Computed maximum atomic spin moment and degree of spin polarisation near the Fermi level for crystals of four elements

The table lists the maximum atomic spin moment and degree of spin polarisation near the Fermi level of 11 crystals of four elements. All values were calculated with TPSS in VASP. Before these calculations, all structures were relaxed with PBE.

```
crystal      structure  max. spin moment of an atom (μB)  degree of spin polarisation (%)
Fe2Co3Ni2Pd       Pmm2                             2.866                             57.8
V2AgSbO6            R3                             1.265                            100.0
Cd2Co3Ni3C2       P4mm                             0.691                             22.9
MnCoNi4Pt2        Pmm2                             3.593                             59.0
Y2AlFeO6         Fm-3m                             0.859                            100.0
Zr2VRu3Si3        Amm2                             1.099                             24.0
La2AlFeO6       P4/mmm                             2.109                             57.4
LaMn2Ge2C       P4/mmm                             0.702                              7.9
Sr2NbRuO6         I4/m                             0.771                             93.7
La2AlFeO6        Fm-3m                             2.862                             24.8
Mn2CdFe4Ge        R-3m                             2.008                              8.0
```

The maximum atomic spin moment does not tell us much about the degree of spin polarisation near the Fermi level here. MnCoNi4Pt2 has the largest maximum atomic spin moment, with 3.593 μB. Cd2Co3Ni3C2 has the smallest, with 0.691 μB.